Calculated density and volume per atom of crystals of space group R-3m

I calculated the density and volume per atom of 10 crystals of space group R-3m with PW91, running SIESTA, and set out the values in the table below.

```
crystal,density (g/cm³),volume per atom (Å³)
Mg6ZnO7,3.9,9.804
YAlN2,5.1,11.656
YAlIn2N4,6.7,12.492
ZrHfC2,9.5,12.856
Ti,4.6,17.414
Mg6ZnS7,2.9,18.005
ScGaAs2,5.3,20.718
Mg6ZnSe7,4.3,20.938
Ge2SeS,4.8,22.000
La2AlAgAu4,11.3,22.131
```

The largest volume per atom in the table belongs to La2AlAgAu4 and the smallest to Mg6ZnO7. The volume per atom gives little indication of the density here. The two do not appear to be related in any clear way. In g/cm³, the density is 1.6605 times the ratio of the mean atomic mass in u to the volume per atom in Å³. The series Mg6ZnO7 9.804 Å³, Mg6ZnS7 18.005 Å³, Mg6ZnSe7 20.938 Å³ differs in a single element, taken from successive rows of one group, and the volume per atom grows steadily along it.